Listed below are the formation energy and mean nearest-neighbour distance of 14 crystals that contain niobium. The numbers come from calculations with PBEsol as the method and VASP as the code. No calculation enters the mean atomic mass, which follows from the composition given by each formula.

```
crystal        structure  mean atomic mass (u)  formation energy (eV/atom)  mean nearest-neighbour distance (Å)
NaLi3Nb4N8          R-3m                 32.97                       -1.02                                 2.14
ZrTi2NbO8           C2/m                 33.99                       -3.09                                 1.99
BaCaNb2O6           Pmm2                 45.92                       -2.92                                 2.15
Sr4TiNb2PbO12     P4/mmm                 49.17                       -2.73                                 2.13
HfNb2O6           I4/mmm                 51.14                       -2.83                                 2.15
YNbSeN2            P-6m2                 57.76                       -1.42                                 2.21
Ta2Nb3VC6           C2/m                 63.64                       -0.61                                 2.17
TiTa2Nb2N5        I4/mmm                 66.56                       -1.32                                 2.14
Ba4Hf3NbO12        Im-3m                 68.48                       -3.34                                 2.23
ScNbI2N2           P-6m2                 69.95                       -0.62                                 2.27
NbCoRuMo            Pmmm                 87.21                       -0.03                                 2.67
Nb3Sn           P6_3/mmc                 99.36                       -0.10                                 2.84
NbAg                Cmme                100.39                        0.06                                 2.76
Nb3W                R-3m                115.64                       -0.03                                 2.80
```

As a rule, where the mean atomic mass is higher, the mean nearest-neighbour distance is larger too. TiTa2Nb2N5 and BaCaNb2O6 go against this tendency: TiTa2Nb2N5 has the higher mean atomic mass (66.56 u against 45.92 u), yet its mean nearest-neighbour distance is smaller, 2.14 Å against 2.15 Å. The largest mean nearest-neighbour distance in this set belongs to Nb3Sn (2.84 Å) and the smallest to ZrTi2NbO8 (1.99 Å).